Tabulated degree of spin polarisation near the Fermi level and density for crystals of space group Cmmm

Here we turn to 8 crystals of space group Cmmm. Their degree of spin polarisation near the Fermi level and density, as listed in the table, come from calculations with PBE performed in VASP. As for the mean atomic mass, it follows from the formula alone and is not a product of the calculations.

| crystal | degree of spin polarisation (%) | density (g/cm³) | mean atomic mass (u) |
|---|---|---|---|
| MgCrF4 | 100.00 | 3.46 | 25.38 |
| CoRu7 | 0.26 | 11.44 | 95.80 |
| MnCrS4 | 58.69 | 3.73 | 39.20 |
| MnRu | 41.05 | 9.57 | 78.00 |
| CrCoF4 | 100.00 | 4.25 | 31.15 |
| NbVS4 | 24.68 | 3.93 | 45.35 |
| CaEuAl8 | 17.00 | 3.20 | 40.79 |
| MnFe6Pt | 15.93 | 9.94 | 73.14 |

Crystals with a higher degree of spin polarisation near the Fermi level tend to have a lower mean atomic mass. Counter to this trend, the degree of spin polarisation near the Fermi level of MnRu (41.05 %) is higher than that of CaEuAl8 (17.00 %), and yet the mean atomic mass of MnRu (78.00 u) is higher than that of CaEuAl8 (40.79 u). Splitting the table, one finds a mean degree of spin polarisation near the Fermi level of 86.23 % among the 3 crystals that contain chromium and of 19.78 % among the others.

Volumes from PBE tend to be slightly larger than measured ones, which makes the densities slightly too low.